Calculated formation energy, volume per atom and band gap on the k-point mesh of crystals that contain fluorine

The formation energy, volume per atom and band gap on the k-point mesh in this table belong to 12 crystals that contain fluorine and result from calculations with PBE+U in VASP 6.6.1. Gaps under 0.1 eV are given as zero.

```
crystal                formation energy (eV/atom)  volume per atom (Å³)  gap on the k-point mesh (eV)
Cs3Ni2F9 (P6_3/mmc)                        -2.476                  18.9                           2.4
Rb2ZrNi3F12 (R-3m)                         -2.996                  16.8                           4.3
VTl2CoF7 (Imma)                            -2.576                  16.3                           2.3
CoPbF5 (P2_1/c)                            -2.433                  16.3                           1.5
Cs3ZnNi2F9 (P6_3/mmc)                      -2.667                  16.1                           4.7
CoAgF4 (P2_13)                             -1.596                  15.8                           0.6
CaFeF4 (I4/mcm)                            -3.376                  13.4                           3.6
Li3CrAg2F8 (R-3m)                          -2.565                  13.3                           2.6
VNiF5 (C2/c)                               -2.788                  13.1                           2.4
Na2ZnCoF7 (Ima2)                           -2.641                  13.1                           1.3
Ti2Mn4O9F2 (C2/m)                          -2.487                  12.9                           0.0
NiCuF3 (R-3c)                              -1.801                  11.7                           0.3
```

As the band gap on the k-point mesh rises, the formation energy tends to fall. Cs3Ni2F9 and Na2ZnCoF7 go against the tendency. The band gap on the k-point mesh of Cs3Ni2F9 is larger (2.4 eV, compared with 1.3 eV), and still its formation energy is higher: -2.476 eV/atom compared with -2.641 eV/atom. The band gap on the k-point mesh is largest for Cs3ZnNi2F9, at 4.7 eV, and smallest for Ti2Mn4O9F2, at 0.0 eV.